A table of mean nearest-neighbour distance and elastic constant C44 for crystals of space group R3m

Below are calculated values of the mean nearest-neighbour distance and elastic constant C44 for 11 crystals of space group R3m, obtained with PBE+D3(BJ) in CP2K 2026.2.

| crystal | mean nearest-neighbour distance (Å) | C44 (GPa) |
|---|---|---|
| ZnGeN2 | 1.887 | 68 |
| AlBSbN | 1.849 | 41 |
| Al5As3P2 | 2.400 | 39 |
| AlInP2 | 2.405 | 33 |
| Al2SbAs | 2.516 | 31 |
| BiSbS3 | 2.754 | 30 |
| ZnHgS2 | 2.392 | 19 |
| CdSnAsP | 2.549 | 16 |
| LiAlTe2 | 2.572 | 12 |
| Cd2TeSe | 2.704 | 11 |
| Cd2AsCl | 2.625 | 5 |

The highest elastic constant C44 in the table belongs to ZnGeN2, at 68 GPa, while Cd2AsCl has the lowest, at 5 GPa. The elastic constant C44 tends to run against the mean nearest-neighbour distance, being lower for most crystals whose mean nearest-neighbour distance is larger. BiSbS3 and LiAlTe2 go against this tendency: with a mean nearest-neighbour distance of 2.754 Å, BiSbS3 exceeds LiAlTe2 (2.572 Å) in this respect, yet its elastic constant C44, 30 GPa, is higher than that of LiAlTe2, 12 GPa. Taken as a group, the 3 crystals that contain cadmium average 11 GPa in elastic constant C44, against 34 GPa for all other entries.